# Calculated change in volume per atom, distance to the site's neighbours and gap between filled and empty levels for indium-doped crystals

The table below lists the change in volume per atom, distance to the site's neighbours and gap between filled and empty levels of 9 indium-doped crystals, all calculated with PBEsol in VASP 6.6.1.

```
crystal      crystal structure                      defect  change in volume (%)  mean distance to neighbours (Å)  gap between filled and empty levels (eV)
LiTaGeO5                  C2/c  In-doped, cell of 32 atoms                   2.6                             2.03                                      0.00
MgZn2O3                   P3m1  In-doped, cell of 36 atoms                   2.4                             2.11                                      0.00
AlGaO3                     R3c  In-doped, cell of 40 atoms                   1.8                             2.14                                      3.61
AlN                  rock salt  In-doped, cell of 54 atoms                   2.2                             2.15                                      4.30
Sc4GaN5                   R-3m  In-doped, cell of 40 atoms                   1.6                             2.25                                      0.32
Si3Ge                       Pm  In-doped, cell of 24 atoms                   1.9                             2.53                                      0.00
Al3Ga3As4P2               P3m1  In-doped, cell of 36 atoms                   1.3                             2.57                                      0.92
AlGa2SbAs2                Imm2  In-doped, cell of 30 atoms                   1.4                             2.63                                      0.34
HgCdTe2                     Cm  In-doped, cell of 36 atoms                   1.1                             2.85                                      0.00
```

On average, the gap between filled and empty levels is 2.29 eV for the 4 crystals that contain aluminium and 0.06 eV for the remaining ones. In this table, the gap between filled and empty levels and the change in volume per atom show no clear relation to each other.